Calculated density and volume per atom of crystals that contain aluminium

Calculations with r2SCAN+rVV10 in VASP provided the density and volume per atom of the 15 crystals that contain aluminium listed here. Mean atomic masses are obtained from the chemical formula, not from the calculations.

<table>
<tr><th>crystal</th><th>structure</th><th>mean atomic mass (u)</th><th>density (g/cm³)</th><th>volume per atom (Å³)</th></tr>
<tr><td>Cr2Al</td><td>I4/mmm</td><td>43.7</td><td>5.9</td><td>12.22</td></tr>
<tr><td>AlBiSb2</td><td>P-4m2</td><td>119.9</td><td>5.6</td><td>35.59</td></tr>
<tr><td>GdAlO3</td><td>P3m1</td><td>46.4</td><td>6.3</td><td>12.27</td></tr>
<tr><td>AlB3N4</td><td>Pmm2</td><td>14.4</td><td>2.3</td><td>10.29</td></tr>
<tr><td>Al2Ga2SbN3</td><td>Cm</td><td>44.6</td><td>4.5</td><td>16.55</td></tr>
<tr><td>Nb3Al</td><td>Pm-3n</td><td>76.4</td><td>7.2</td><td>17.54</td></tr>
<tr><td>AlAg</td><td>P4/mmm</td><td>67.4</td><td>6.9</td><td>16.29</td></tr>
<tr><td>Al3In2As4N</td><td>R3m</td><td>62.4</td><td>4.7</td><td>22.14</td></tr>
<tr><td>Al2GaInSb2P2</td><td>Cm</td><td>68.0</td><td>4.4</td><td>25.59</td></tr>
<tr><td>ZrAl3</td><td>I4/mmm</td><td>43.0</td><td>4.2</td><td>17.13</td></tr>
<tr><td>AlAuTe2</td><td>P-3m1</td><td>119.8</td><td>8.2</td><td>24.26</td></tr>
<tr><td>V2AlO4</td><td>spinel</td><td>27.6</td><td>4.5</td><td>10.12</td></tr>
<tr><td>La3AlC</td><td>Pm-3m</td><td>91.1</td><td>5.4</td><td>28.14</td></tr>
<tr><td>LiAl2Pt</td><td>Heusler</td><td>64.0</td><td>7.7</td><td>13.74</td></tr>
<tr><td>AlW3</td><td>Immm</td><td>144.6</td><td>15.5</td><td>15.51</td></tr>
</table>

Crystals with a larger volume per atom mostly have a higher mean atomic mass as well. Al3In2As4N and AlW3 run against this tendency. The volume per atom is 22.14 Å³ for Al3In2As4N and 15.51 Å³ for AlW3, but the mean atomic mass of Al3In2As4N, 62.4 u, is lower than that of AlW3, 144.6 u. LiAl2Pt and ZrAl3 form another exception. Although ZrAl3 has the larger volume per atom of the two, at 17.13 Å³ compared with 13.74 Å³, its mean atomic mass of 43.0 u is lower than the 64.0 u of LiAl2Pt. In this set, V2AlO4 has the smallest volume per atom, 10.12 Å³, and AlBiSb2 the largest, 35.59 Å³. The 3 crystals that contain antimony have a mean volume per atom of 25.91 Å³. For the others, the mean is 16.64 Å³.